This entry recorded the lattice parameter a and minimum direct gap of 7 crystals of space group P2_1/m that contain nitrogen. All values were calculated at the PBE level with GPAW.

```
crystal    a (Å)  minimum direct gap (eV)
GeSn2N4   8.6213                     0.37
Ge2SnN4   8.3678                     0.91
Hf2GeN4   8.0245                     1.45
HfGe2N4   8.1327                     1.66
BaTeCNCl  6.0607                     2.73
BaCSNCl   5.9039                     4.21
BaCNClO   5.5887                     5.40
```

- The table showed a tendency for crystals of larger lattice parameter a to have a smaller minimum direct gap.
- An exception was HfGe2N4: its lattice parameter a of 8.1327 Å was larger than the 8.0245 Å of Hf2GeN4, yet its minimum direct gap, 1.66 eV, was larger than that of Hf2GeN4, 1.45 eV.
- The largest lattice parameter a was calculated for GeSn2N4, at 8.6213 Å, and the smallest lattice parameter a for BaCNClO, at 5.5887 Å.